## Mean nearest-neighbour distance and band gap of crystals that contain oxygen, calculated

This memo covers 8 crystals that contain oxygen. For each, mean nearest-neighbour distance and band gap were calculated with LDA, using GPAW 26.7.0. Band gaps from LDA are usually smaller than measured ones.

```
crystal    structure  mean nearest-neighbour distance (Å)  band gap (eV)
SrZrO3           R3m                               2.1326          3.538
NbO2        fluorite                               2.1175          0.000
CoAgO2          R-3m                               2.0553          0.000
HfO2        I4_1/amd                               2.0391          4.317
Ca2NbAlO6      Fm-3m                               2.0278          3.099
HfSnO4         P-4m2                               2.0220          2.043
TiO2        P4_2/mnm                               1.9321          1.851
CuO         P4_2/mmc                               1.9106          0.000
```

No clear link between the band gap and the mean nearest-neighbour distance appears in these results. SrZrO3 has the largest mean nearest-neighbour distance in the table, at 2.1326 Å. CuO has the smallest, at 1.9106 Å.